# Films that contain zinc: electron affinity and band gap

The table below lists the electron affinity and band gap of 10 films that contain zinc, all calculated with PBE+D3 in SIESTA. Before these calculations, the crystal structures were relaxed with a different method, PBE.

| crystal | crystal structure | film | electron affinity (eV) | band gap (eV) |
|---|---|---|---|---|
| InGaZnO4(11-20) | R3m | 5.0 Å | 4.67 | 1.130 |
| ZnGeP2(110) | I-42d | 3.9 Å | 4.34 | 1.337 |
| ZnGeN2(100) | Pna2_1 | 11.0 Å | 4.14 | 1.112 |
| ZnHgTeS(11-20) | R3m | 8.6 Å | 4.01 | 1.369 |
| Zn2Cd3TeSe4(010) | Cm | 8.6 Å | 3.90 | 1.674 |
| ZnCdHgS3(010) | Cm | 6.1 Å | 3.84 | 1.827 |
| ZnCd2Te3(100) | I-4m2 | 9.1 Å | 3.66 | 1.593 |
| Zn4CdSe4S(100) | Imm2 | 4.1 Å | 3.29 | 2.683 |
| Zn2TeS(11-20) | R3m | 6.2 Å | 3.23 | 2.198 |
| MgZnO2(11-20) | P3m1 | 4.9 Å | 3.06 | 2.270 |

The electron affinity and the band gap tend to move in opposite directions in this table, although not without exception. Not every pair follows this. The band gap of InGaZnO4(11-20) (1.130 eV) is larger than that of ZnGeN2(100) (1.112 eV), even though InGaZnO4(11-20) has a larger electron affinity, 4.67 eV against 4.14 eV. Splitting the table in two is useful here: the 4 crystals that contain sulfur average 2.019 eV in band gap, and the others average 1.519 eV.